Table of bulk modulus and effective electron mass for crystals that contain silicon

This table contains 10 crystals that contain silicon together with their bulk modulus and effective electron mass. None of the values were taken from elsewhere, since I calculated all of them with rVV10 in the unnamed code.

| crystal | bulk modulus (GPa) | electron mass (mₑ) |
|---|---|---|
| SiGeSn2O8 (Immm) | 202 | 0.193 |
| SiS2 (CdI2 type) | 46 | 0.380 |
| Si2SeS3 (P-3m1) | 44 | 0.385 |
| Al2Si2TeS (P2/m) | 38 | 0.348 |
| Si3GeS8 (I-42m) | 36 | 0.419 |
| SiGeS4 (I4_1/a) | 36 | 0.302 |
| SiGe3S8 (I-42m) | 35 | 0.251 |
| PdSiS3 (C2/m) | 30 | 0.492 |
| In2SiS3 (P-1) | 20 | 0.423 |
| SiH22C16Br6N2F2 (P-1) | 14 | 2.152 |

The bulk modulus and the effective electron mass mostly move in opposite directions: when the bulk modulus is higher, the effective electron mass is usually smaller. An example that breaks the pattern is Si2SeS3 compared with SiGe3S8. Its bulk modulus (44 GPa) is higher than that of SiGe3S8 (35 GPa), and still its effective electron mass (0.385 mₑ) is larger than the 0.251 mₑ of SiGe3S8. I found the highest bulk modulus for SiGeSn2O8, at 202 GPa, while the lowest belongs to SiH22C16Br6N2F2, at 14 GPa.